**Crystals that contain barium: volume per atom, bulk modulus and minimum optical phonon frequency**

The volume per atom, bulk modulus and minimum optical phonon frequency given here for 18 crystals that contain barium are calculated values, obtained with PET-MAD-S 1.6 in UPET 0.3.1.

<table>
<tr><th>crystal</th><th>structure</th><th>volume per atom (Å³)</th><th>bulk modulus (GPa)</th><th>min. optical phonon at Γ (cm⁻¹)</th></tr>
<tr><td>Ba3SeS2</td><td>P-3m1</td><td>34.2</td><td>43.11</td><td>62.6</td></tr>
<tr><td>BaCaGa2Bi2</td><td>P2/m</td><td>31.4</td><td>33.55</td><td>36.2</td></tr>
<tr><td>Ba2SrS3</td><td>Immm</td><td>31.3</td><td>47.00</td><td>79.9</td></tr>
<tr><td>Ba2HfSe4</td><td>I4/mmm</td><td>31.1</td><td>48.50</td><td>42.9</td></tr>
<tr><td>BaNa4S2Cl2</td><td>P4/mmm</td><td>29.8</td><td>22.95</td><td>13.6</td></tr>
<tr><td>BaLaCd4</td><td>F-43m</td><td>27.4</td><td>41.80</td><td>72.1</td></tr>
<tr><td>BaTiAg2Se4</td><td>I222</td><td>27.2</td><td>36.24</td><td>31.3</td></tr>
<tr><td>Ba2MgWSe6</td><td>Fm-3m</td><td>26.5</td><td>58.21</td><td>−49.9</td></tr>
<tr><td>BaScGeF</td><td>P4/nmm</td><td>25.6</td><td>46.41</td><td>50.9</td></tr>
<tr><td>BaHfZn2</td><td>P4/mmm</td><td>23.7</td><td>55.55</td><td>64.9</td></tr>
<tr><td>Ba2Hf2P3F3</td><td>P-6m2</td><td>23.3</td><td>18.87</td><td>16.8</td></tr>
<tr><td>BaSrLi2Cl6</td><td>P4/mmm</td><td>22.3</td><td>43.95</td><td>−55.9</td></tr>
<tr><td>BaBeS4</td><td>P2_1/c</td><td>22.0</td><td>48.35</td><td>−285.9</td></tr>
<tr><td>BaPd2TeC</td><td>P4mm</td><td>21.4</td><td>64.28</td><td>63.4</td></tr>
<tr><td>Ba3PtO4</td><td>I4/mmm</td><td>18.1</td><td>91.51</td><td>−29.3</td></tr>
<tr><td>BaSrCu2S2F2</td><td>P4mm</td><td>17.8</td><td>67.86</td><td>55.2</td></tr>
<tr><td>Ba2Ti2N3F3</td><td>Cm</td><td>14.5</td><td>79.40</td><td>91.6</td></tr>
<tr><td>Ba2TaInO6</td><td>P4/mmm</td><td>14.4</td><td>144.92</td><td>−130.2</td></tr>
</table>

The volume per atom ranges from 14.4 Å³ for Ba2TaInO6 to 34.2 Å³ for Ba3SeS2. As a rule, crystals whose volume per atom is larger have a lower bulk modulus. An exception is formed by Ba2SrS3 and Ba2Hf2P3F3: Ba2SrS3 has the larger volume per atom (31.3 Å³ against 23.3 Å³), yet its bulk modulus is higher (47.00 GPa against 18.87 GPa). A further exception is formed by Ba3SeS2 and BaNa4S2Cl2: Ba3SeS2 has the larger volume per atom of the two (34.2 Å³ against 29.8 Å³), yet its bulk modulus is higher than that of BaNa4S2Cl2 (43.11 GPa against 22.95 GPa). A mean volume per atom of 29.8 Å³ is found for the 4 crystals that contain selenium. The others average 23.1 Å³. Nearly equal volume per atom (14.5 Å³ for Ba2Ti2N3F3, 14.4 Å³ for Ba2TaInO6) does not imply similar bulk modulus here, as the values of 79.40 GPa and 144.92 GPa show. In the table, negative phonon frequencies denote imaginary frequencies, which indicate that the structure is not stable in this form. Calculations of this kind do not show whether all of these crystals can be made, and some of them exist only on paper.